This table gives the elastic constant C33, density, Young's modulus and elastic constant C44 of 10 crystals of space group I4/mmm. Every value was computed with PBEsol using the unnamed plane-wave code.

| crystal | C33 (GPa) | density (g/cm³) | Young's modulus (GPa) | C44 (GPa) |
|---|---|---|---|---|
| Nb5W2 | 314 | 11.700 | 162.65 | 41.5 |
| NiIr2Si6 | 235 | 7.793 | 111.14 | 63.4 |
| Al3InN4 | 415 | 5.487 | 403.49 | 221.2 |
| ThAl8Pd4 | 250 | 6.878 | 189.33 | 64.1 |
| Cu2Sn | 203 | 8.944 | 70.28 | 52.8 |
| CsAgO | 46 | 5.410 | 23.99 | 5.4 |
| ZrHf3N4 | 617 | 12.320 | 410.92 | 122.2 |
| V7Ru | 344 | 7.374 | 167.18 | 42.0 |
| BaCu2S2 | 126 | 5.973 | 91.47 | 31.0 |
| Ru8W | 500 | 13.423 | 465.58 | 244.2 |

Ru8W has the highest Young's modulus in the table, at 465.58 GPa, and CsAgO the lowest, at 23.99 GPa. Elastic constant C33 and Young's modulus tend to rise together here: where the elastic constant C33 is higher, the Young's modulus is usually higher too. Consider Nb5W2 and ThAl8Pd4. Although the elastic constant C33 of Nb5W2 is higher (314 GPa against 250 GPa), its Young's modulus is lower: 162.65 GPa against 189.33 GPa.